Calculated distance to the site's neighbours and gap between filled and empty levels of selenium-doped crystals

Values: distance to the site's neighbours and gap between filled and empty levels of 7 selenium-doped crystals, obtained from PBE calculations run in VASP 6.6.1.

| crystal | crystal structure | defect | mean distance to neighbours (Å) | gap between filled and empty levels (eV) |
|---|---|---|---|---|
| ZnHgS2 | P3m1 | Se-doped, cell of 36 atoms | 2.60 | 0.1 |
| Bi3SbTe6 | – | Se-doped, sheet, cell of 20 atoms | 3.16 | 0.8 |
| HfAg4S4 | I-42m | Se-doped, cell of 36 atoms | 2.67 | 1.0 |
| CdS | zinc blende | Se-doped, cell of 32 atoms | 2.66 | 1.0 |
| CaS | zinc blende | Se-doped, cell of 32 atoms | 2.84 | 3.4 |
| Mg2PBr | R3m | Se-doped, cell of 28 atoms | 2.61 | 0.0 |
| Al2In3As4P | R3m | Se-doped, cell of 30 atoms | 2.63 | 0.0 |

The gap between filled and empty levels mostly rises with the distance to the site's neighbours: a larger distance to the site's neighbours tends to come with a larger gap between filled and empty levels. The trend fails for Se-doped Bi3SbTe6 against Se-doped HfAg4S4. With the larger distance to the site's neighbours (3.16 Å against 2.67 Å), Se-doped Bi3SbTe6 has the smaller gap between filled and empty levels (0.8 eV against 1.0 eV). Mean gap between filled and empty levels: 1.4 eV for the 4 crystals that contain sulfur, 0.3 eV for the rest.